**Computed band gaps for crystals that contain sulfur**

The table below lists the band gaps of 10 crystals that contain sulfur, calculated with HSE06 in PySCF. Prior to these calculations, the crystal structures were relaxed with PBEsol. The mean atomic mass listed in the table is not a result of the calculations but follows directly from the chemical formula.

| crystal | structure | mean atomic mass (u) | band gap (eV) |
|---|---|---|---|
| Pb4Se3S | Pm-3m | 137 | 0.61 |
| Ag2BiAsS4 | C2/m | 78 | 0.49 |
| KLiS | P4/nmm | 26 | 4.24 |
| K2S3 | Cmc2_1 | 35 | 2.27 |
| Pb4Se3S | P4/mmm | 137 | 0.51 |
| SnS | wurtzite | 75 | 1.23 |
| BaPbS2 | R-3m | 102 | 2.45 |
| SnS | Pnma | 75 | 1.06 |
| TlBiS2 | R-3m | 119 | 0.67 |
| Zn2TeS | P-4m2 | 73 | 1.72 |

The largest band gap in the table belongs to KLiS, at 4.24 eV, while the smallest is that of Ag2BiAsS4, at 0.49 eV. In most cases, a larger band gap is accompanied by a lower mean atomic mass. BaPbS2 departs from this tendency: its band gap is larger than that of SnS (wurtzite) (2.45 eV against 1.23 eV), yet its mean atomic mass is higher (102 u against 75 u).